The outward shift of the neighbours, defect formation energy and maximum shift of a host atom of zinc vacancies

The 19 zinc vacancies in the table below are compared by their outward shift of the neighbours, defect formation energy and maximum shift of a host atom, which were computed with VASP at the r2SCAN level.

```
crystal	crystal structure	defect	mean outward shift of neighbours (Å)	defect formation energy (eV)	max. shift of a host atom (Å)
ScZnInO4	R3m	Zn vacancy, cell of 27 atoms	0.266	6.12	0.334
MgZn4O5	Cm	Zn vacancy (site 3 of 4), cell of 29 atoms	0.209	6.26	0.225
Mg3ZnO4	Pm-3m	Zn vacancy, cell of 31 atoms	0.135	4.32	0.135
ZnCO3	R-3c	Zn vacancy, cell of 39 atoms	0.131	6.25	0.171
MgZnSe2	R-3m	Zn vacancy, cell of 27 atoms	0.110	2.54	0.112
Zn3SiGe2N6	C2/m	Zn vacancy (site 2 of 2), cell of 35 atoms	0.075	2.37	0.112
ZnSiO3	R32	Zn vacancy, cell of 39 atoms	0.072	5.05	0.370
Zn5CdSe3S3	P3m1	Zn vacancy (site 3 of 5), cell of 35 atoms	0.059	4.34	0.099
LiZn3	P6_3/mmc	Zn vacancy, cell of 23 atoms	-0.013	0.96	0.135
Zn2SeS	R3m	Zn vacancy (next to 3 S and 1 Se), cell of 27 atoms	-0.022	4.13	0.120
MgZnTe2	R3m	Zn vacancy (site 1 of 2), cell of 31 atoms	-0.025	2.89	0.142
ZnCdSe2	R3m	Zn vacancy, cell of 27 atoms	-0.030	3.69	0.215
MgZn5Se6	Pmm2	Zn vacancy (site 1 of 3), cell of 23 atoms	-0.038	3.87	0.133
Zn2In2S5	–	Zn vacancy (site 2 of 2), sheet, cell of 35 atoms	-0.077	1.07	0.336
Zn5HgSe6	Pm	Zn vacancy (site 1 of 5), cell of 23 atoms	-0.088	3.50	0.183
Zn4TeSe3	P-43m	Zn vacancy, cell of 31 atoms	-0.113	3.17	0.231
TiZn	CsCl type	Zn vacancy, cell of 31 atoms	-0.119	2.02	0.119
ZnTe	zinc blende	Zn vacancy, cell of 31 atoms	-0.151	1.27	0.151
K4ZnP2	R-3m	Zn vacancy, cell of 27 atoms	-1.005	2.08	1.737
```

Crystals with a higher defect formation energy tend to have a larger outward shift of the neighbours as well, although this is a general tendency and not a strict rule. When the Zn vacancy in Zn4TeSe3 and the Zn vacancy in LiZn3 are compared, the tendency is reversed: the Zn vacancy in Zn4TeSe3 has the higher defect formation energy, 3.17 eV against 0.96 eV, yet its outward shift of the neighbours is smaller, -0.113 Å against -0.013 Å. Taking only the 5 crystals that contain oxygen, the mean outward shift of the neighbours is 0.163 Å, while for the remaining crystals it is -0.103 Å. Of all the crystals in the table, the Zn vacancy in ScZnInO4 has the largest outward shift of the neighbours at 0.266 Å, while the Zn vacancy in K4ZnP2 has the smallest outward shift of the neighbours at -1.005 Å.